**The bulk modulus, Debye temperature, volume per atom and shear modulus of crystals that contain tin**

We look at the bulk modulus, Debye temperature, volume per atom and shear modulus of 6 crystals that contain tin. The numbers are calculated, not measured. The method is optB86b-vdW, and the program is VASP.

\begin{tabular}{lrrrrr}
\hline
crystal & structure & bulk modulus (GPa) & elastic Debye temperature (K) & volume per atom (Å³) & shear modulus (GPa) \\
\hline
Ba2TiSnO6 & Fm-3m & 160.21 & 545.2 & 13.5 & 102.29 \\
BaSnO3 & cubic perovskite & 145.68 & 499.9 & 14.3 & 95.65 \\
PtSn2 & fluorite & 99.05 & 179.8 & 23.0 & 24.05 \\
ThSn3 & Cu3Au type & 73.64 & 210.2 & 26.4 & 32.70 \\
SnSb & rock salt & 54.73 & 211.7 & 29.1 & 26.36 \\
SnBi & rock salt & 50.04 & 170.8 & 31.5 & 22.71 \\
\hline
\end{tabular}

Crystals with a higher shear modulus mostly have a higher Debye temperature as well. This is a tendency, not a strict rule. Compare ThSn3 with SnSb. The shear modulus of ThSn3 is higher, 32.70 GPa against 26.36 GPa. But the Debye temperature of ThSn3 is lower, 210.2 K against 211.7 K. The range of the Debye temperature runs from 170.8 K for SnBi to 545.2 K for Ba2TiSnO6.